### Crystals of two elements: density and formation energy

9 crystals of two elements are listed below with their density and formation energy. All values were calculated with vdW-DF2 in SIESTA 5.4.2.

| crystal | structure | density (g/cm³) | formation energy (eV/atom) |
|---|---|---|---|
| Ta2O5 | Pmmn | 7.16 | -3.21 |
| V2N | I4_1/amd | 5.80 | -0.90 |
| BeO | zinc blende | 2.86 | -3.04 |
| NaHg2 | P6/mmm | 8.85 | -0.44 |
| AuO2 | Fd-3m | 7.16 | 0.23 |
| FeO2 | Fd-3m | 4.36 | -1.39 |
| Ti8O13 | R-3 | 3.80 | -3.33 |
| TaCu | CsCl type | 12.72 | 0.19 |
| TaCu | R-3m | 12.27 | 0.23 |

For TaCu (CsCl type) the density is 12.72 g/cm³, the highest density listed. For BeO it is 2.86 g/cm³, the lowest density listed. A higher formation energy mostly goes with a higher density in this table. FeO2 has a higher formation energy than Ta2O5 (-1.39 eV/atom against -3.21 eV/atom). Its density is nevertheless lower: 4.36 g/cm³ against 7.16 g/cm³. The 3 crystals that contain tantalum have a mean density of 10.72 g/cm³, the others one of 5.47 g/cm³.